We calculated the Fermi velocity and mean nearest-neighbour distance of 8 crystals that contain platinum. The method was WC, and the program was ABINIT.

| crystal | structure | mean Fermi velocity (×10⁵ m/s) | mean nearest-neighbour distance (Å) |
|---|---|---|---|
| LiAlPtSn | F-43m | 7.329 | 2.76 |
| AgPt | CsCl type | 3.170 | 2.75 |
| Al2Pt | antifluorite | 9.977 | 2.56 |
| Pt2Si | I4/mmm | 10.489 | 2.47 |
| LiInPtSn | F-43m | 8.461 | 2.86 |
| AlPt | CsCl type | 9.424 | 2.66 |
| LiMgPtSn | F-43m | 9.743 | 2.79 |
| LiCdPtSn | F-43m | 10.492 | 2.82 |

The Fermi velocity is highest for LiCdPtSn (10.492 ×10⁵ m/s) and lowest for AgPt (3.170 ×10⁵ m/s). We see no clear link between the mean nearest-neighbour distance and the Fermi velocity in these data. Compare LiAlPtSn with AgPt. Their mean nearest-neighbour distance is close, 2.76 Å and 2.75 Å. But the Fermi velocity is 7.329 ×10⁵ m/s for LiAlPtSn and 3.170 ×10⁵ m/s for AgPt.